Outward shift of the neighbours, defect formation energy and gap between filled and empty levels of point defects in crystals that contain selenium

The table lists the outward shift of the neighbours, defect formation energy and gap between filled and empty levels of 9 point defects in crystals that contain selenium, calculated with PBEsol in GPAW.

```
crystal,crystal structure,defect,mean outward shift of neighbours (Å),defect formation energy (eV),gap between filled and empty levels (eV)
AgBiSe2,R-3m,"Ag-on-Bi antisite, cell of 28 atoms",-0.06,1.2,0.00
Zn3CdSe2S2,Cmm2,"S vacancy, cell of 31 atoms",-0.17,3.2,1.71
Na6AsPSe8,P-4,"Na vacancy (site 3 of 4), cell of 31 atoms",-0.01,2.5,0.00
Sn4Se3S5,Cm,"Se vacancy (site 2 of 3), cell of 23 atoms",0.05,1.3,0.38
Sn3Se2S4,–,"Se-on-Sn antisite (next to 5 S and 1 Se), sheet, cell of 27 atoms",-0.04,1.9,1.06
ZnHgSe2,R3m,"Hg-on-Zn antisite, cell of 28 atoms",0.18,0.8,0.00
HfSiSe,P4/nmm,"Se vacancy, −1% biaxial strain in the (001) plane, cell of 23 atoms",-0.03,3.5,0.00
SnSeS,R3m,"Se-on-Sn antisite (site 2 of 2), cell of 24 atoms",-0.04,1.7,0.44
Zn2SeS,P-4m2,"Zn-on-S antisite, cell of 32 atoms",0.11,4.7,0.00
```

In this set of crystals, defect formation energy and outward shift of the neighbours appear to be unrelated. No crystal in the table exceeds the defect formation energy of the Zn-on-S antisite in Zn2SeS, which is 4.7 eV, and none falls below that of the Hg-on-Zn antisite in ZnHgSe2, which is 0.8 eV. Defect energies are for neutral defects, with atoms exchanged with the pure elements.